The values in the table come from PET-MAD-S 1.6 calculations in UPET and give the lattice parameter a and density of 10 crystals of space group Im-3.

| crystal | a (Å) | density (g/cm³) |
|---|---|---|
| LaOs4P12 | 8.11 | 7.9 |
| LaOs4Bi12 | 9.73 | 12.3 |
| NbAl12 | 7.63 | 3.1 |
| RhSb3 | 9.30 | 7.7 |
| LaOs4As12 | 8.60 | 9.4 |
| LaOs4Sb12 | 9.36 | 9.6 |
| IrSb3 | 9.32 | 9.1 |
| LaRu4P12 | 8.09 | 5.7 |
| CoP3 | 7.72 | 4.4 |
| CoSb3 | 9.06 | 7.6 |

The table shows a general tendency for the density to increase along with the lattice parameter a, although not in every case. RhSb3 and LaOs4As12 go against this tendency: RhSb3 has the larger lattice parameter a (9.30 Å against 8.60 Å), yet its density is lower (7.7 g/cm³ against 9.4 g/cm³).